Results for point defects in crystals that contain carbon: density of states near the Fermi level and defect formation energy

Here you will find 9 point defects in crystals that contain carbon together with their density of states near the Fermi level and defect formation energy. Every value comes from a PBE calculation run in VASP 6.6.1.

| crystal | crystal structure | defect | DOS within 0.4 eV of the Fermi level (states/eV per atom) | defect formation energy (eV) |
|---|---|---|---|---|
| Ta6CN2 | P312 | O interstitial, cell of 28 atoms | 0.368 | -1.2 |
| Ti3WCN | Imm2 | H interstitial, cell of 31 atoms | 0.525 | -0.5 |
| SnGeSiC | P3m1 | Ge-on-Si antisite, cell of 36 atoms | 0.085 | 0.4 |
| Sc2CO | P-6m2 | Li interstitial, cell of 33 atoms | 0.111 | 0.5 |
| Hf4CN3 | Pm-3m | C-on-N antisite, cell of 32 atoms | 0.276 | 1.3 |
| Si5GeC2 | Pmm2 | C vacancy (site 2 of 2), cell of 31 atoms | 0.165 | 1.5 |
| MgZrCu2C2 | P4/mmm | Cu vacancy, cell of 23 atoms | 0.476 | 1.7 |
| La2C3 | I-43d | La vacancy, cell of 39 atoms | 0.504 | 1.9 |
| ZrTaC2 | R-3m | Ta vacancy, cell of 27 atoms | 0.255 | 6.3 |

Knowing the defect formation energy of a crystal here tells you little about its density of states near the Fermi level.